**A table of formation energy and band gap for crystals that contain oxygen**

For 20 crystals that contain oxygen, the formation energy and band gap given below were calculated with PBEsol in SIESTA 5.4.2. The mean atomic mass is not a calculated result but follows directly from the chemical formula.

\begin{tabular}{lrrr}
\hline
crystal & formation energy (eV/atom) & band gap (eV) & mean atomic mass (u) \\
\hline
Cd2Hg2SeO3 (P4/mmm) & -0.57 & 0.0 & 94 \\
LaLu2YO6 (R32) & -3.54 & 3.3 & 67 \\
Ba2CaTa3O9 (P-3m1) & -3.06 & 0.0 & 67 \\
Ti2Pb2O5 (P4/mmm) & -2.22 & 0.0 & 66 \\
Ba2ZrTaO6 (Fm-3m) & -3.42 & 0.0 & 64 \\
ZnCdSn4O6 (Cm) & -1.21 & 1.0 & 62 \\
Rb2WO4 (spinel) & -2.27 & 4.5 & 60 \\
Sr2SnPbO6 (Fm-3m) & -1.95 & 0.0 & 60 \\
AlIn3Cd2O8 (R-3m) & -1.85 & 1.2 & 52 \\
AgNbO3 (cubic perovskite) & -2.01 & 1.3 & 50 \\
HfTiO4 (I-4m2) & -3.49 & 2.2 & 48 \\
AlGaAg2O4 (R-3m) & -1.68 & 1.0 & 47 \\
WMoO6 (P4/n) & -2.13 & 0.7 & 47 \\
GaInGeO4 (R3m) & -1.48 & 0.6 & 46 \\
InGaZnO4 (Imma) & -1.73 & 1.6 & 45 \\
CaLa2SiO6 (R-3) & -3.34 & 4.2 & 44 \\
Sr3TiNb2O9 (P-3m1) & -3.28 & 0.0 & 43 \\
MgZnCdO3 (Imm2) & -1.73 & 0.8 & 42 \\
Sr2MnAlO6 (P4/mmm) & -2.78 & 0.0 & 35 \\
MgO (R3m) & -2.77 & 3.3 & 20 \\
\hline
\end{tabular}

Cd2Hg2SeO3 has the highest formation energy in the table, at -0.57 eV/atom, and LaLu2YO6 the lowest, at -3.54 eV/atom. No consistent trend links the formation energy to the band gap here. A mean formation energy of -1.34 eV/atom is found for the 4 crystals that contain cadmium, compared with -2.57 eV/atom for all others.